# A table of density of states near the Fermi level, defect formation energy and outward shift of the neighbours for point defects in crystals that contain tungsten

The table below lists the density of states near the Fermi level, defect formation energy and outward shift of the neighbours of 11 point defects in crystals that contain tungsten, calculated with rVV10 in the unnamed code.

| crystal | crystal structure | defect | DOS within 0.4 eV of the Fermi level (states/eV per atom) | defect formation energy (eV) | mean outward shift of neighbours (Å) |
|---|---|---|---|---|---|
| NbWTeSe3 | P3m1 | W-on-Se antisite (site 1 of 3), cell of 24 atoms | 0.6 | 5.01 | -0.16 |
| NbWSeS3 | Cm | Nb-on-W antisite (next to 3 S and 3 Se), cell of 24 atoms | 0.5 | -0.83 | 0.04 |
| W2Mo2Te7Se | Pm | W vacancy (next to 1 Se, 5 Te and 2 W), cell of 23 atoms | 0.5 | 1.06 | 0.03 |
| NbW3Se8 | Pmm2 | Nb-on-W antisite (site 1 of 3), cell of 24 atoms | 0.4 | -0.94 | 0.04 |
| WMoTe4 | P2_1/m | Te vacancy (site 2 of 4), cell of 23 atoms | 0.4 | 1.86 | 0.10 |
| TaWMoS6 | P3m1 | Mo vacancy, cell of 35 atoms | 0.4 | 5.69 | 0.08 |
| WMo3Te6Se2 | – | W-on-Te antisite (site 3 of 6), sheet, cell of 24 atoms | 0.4 | 3.74 | -0.03 |
| NbW2MoS8 | P-6m2 | S-on-W antisite, cell of 36 atoms | 0.3 | 5.64 | 0.11 |
| WSnTeSeS2 | P3m1 | Se vacancy, cell of 23 atoms | 0.3 | 0.13 | 0.07 |
| TaWSe2S2 | P3m1 | Ta vacancy, cell of 23 atoms | 0.3 | 3.72 | 0.03 |
| NbWSe4 | P-6m2 | W-on-Se antisite (next to 3 Nb), cell of 24 atoms | 0.2 | 4.23 | -0.12 |

Compare the outward shift of the neighbours and density of states near the Fermi level columns: no clear pattern links them. All defects here are neutral. Their energies assume that atoms are exchanged with the pure elements.